# Notes on distance to the site's neighbours and change in volume per atom of niobium-doped crystals that contain arsenic

This table holds the distance to the site's neighbours and change in volume per atom of 7 niobium-doped crystals that contain arsenic, calculated with r2SCAN in the unnamed code.

\begin{tabular}{lrrrr}
\hline
crystal & crystal structure & defect & mean distance to neighbours (Å) & change in volume (\%) \\
\hline
ZrPdAs & P-62m & Nb-doped, cell of 27 atoms & 2.9477 & -0.8 \\
ZrHfSbAs & P6\_3mc & Nb-doped, cell of 32 atoms & 2.7858 & -0.7 \\
ZrPd7As2 & I4/mmm & Nb-doped, cell of 50 atoms & 2.8001 & -0.3 \\
TaAs & I4\_1md & Nb-doped, cell of 36 atoms & 2.6189 & 0.1 \\
AlAs & zinc blende & Nb-doped, cell of 54 atoms & 2.5498 & 0.7 \\
ZnGeAs2 & I-42d & Nb-doped, cell of 40 atoms & 2.5024 & 0.7 \\
Ti4Co4SbAs3 & P-43m & Nb-doped, cell of 24 atoms & 2.4578 & 0.8 \\
\hline
\end{tabular}

As a rule in this table, a larger distance to the site's neighbours goes together with a smaller change in volume per atom. Nb-doped ZrPd7As2 and Nb-doped ZrHfSbAs go against this. Nb-doped ZrPd7As2 has the larger distance to the site's neighbours of the two, 2.8001 Å compared with 2.7858 Å, but its change in volume per atom, −0.3 %, is larger than the −0.7 % of Nb-doped ZrHfSbAs.